This table gives calculated values of the change in volume per atom and distance to the site's neighbours for 11 point defects in crystals that contain selenium, obtained with PET-MAD-S 1.6 in UPET.

```
crystal      crystal structure                                            defect  change in volume (%)  mean distance to neighbours (Å)
InCuSe2                   P3m1  11.1% Cd, +1% biaxial strain in the (0001) plane                   0.2                           2.6667
ZnCd2Hg3Se6                 Cm                                          16.7% Cl                   6.2                           3.0332
IrSnSe                  P2_1/c                        Al-doped, cell of 36 atoms                  -0.9                           2.6240
ZrSiSe                  P4/nmm                         P-doped, cell of 24 atoms                  -1.8                           2.6922
SnPbTeSe                   R3m                                            25% Cl                   2.5                           3.1824
Li2In2SeS3                  C2                                            25% Sn                   2.2                           2.5354
GaCuSe2                  I-42d                         O-doped, cell of 40 atoms                  -2.0                           2.2933
ZrHf3Se8                 P-4m2                                          6.25% Cl                  -0.6                           2.7232
GeSn2Te2Se                P3m1                                          12.5% In                  -1.0                           3.1951
Zn6SeS5                   P3m1                                            20% Cl                   4.1                           2.5034
Cd3Se2S                     Cm                                            25% Br                   3.4                           2.8823
```

The table shows no clear relation between distance to the site's neighbours and change in volume per atom.